**Bulk modulus, formation energy and Young's modulus of crystals that contain palladium**

The bulk modulus, formation energy and Young's modulus shown here were calculated for 10 crystals that contain palladium with UPET at the PET-OMat-S level.

```
crystal,structure,bulk modulus (GPa),formation energy (eV/atom),Young's modulus (GPa)
Ni5PdC2,C2,186.20,0.0780,157
Fe6Co4NiPd,I4/mmm,170.71,-0.0103,176
Na4PdPtC4,P-3m1,48.73,-0.0641,59
Li2Cd2Pd7Pt5,I-42m,147.64,-0.2811,120
NiPdSn2,P2_1/m,87.81,-0.3519,75
Pd3Pt3Si2,Pmmm,198.06,-0.3836,188
Pd3Pt2IrGe3,Pm,169.75,-0.3870,118
VPdPt,Fmm2,205.58,-0.4342,234
Co2Pd4Si3,Amm2,177.93,-0.5650,167
ZrHfPd2Sn2,P-4m2,117.38,-0.7565,143
```

Crystals with higher bulk moduli mostly have higher Young's moduli as well. Ni5PdC2 and Fe6Co4NiPd go against this. Ni5PdC2 has the higher bulk modulus (186.20 GPa against 170.71 GPa), yet its Young's modulus, 157 GPa, is lower than that of Fe6Co4NiPd, 176 GPa. A further case is Pd3Pt2IrGe3 against ZrHfPd2Sn2. Although Pd3Pt2IrGe3 has the higher bulk modulus (169.75 GPa versus 117.38 GPa), its Young's modulus is lower, at 118 GPa compared with 143 GPa for ZrHfPd2Sn2. The bulk modulus ranges from 48.73 GPa for Na4PdPtC4 to 205.58 GPa for VPdPt.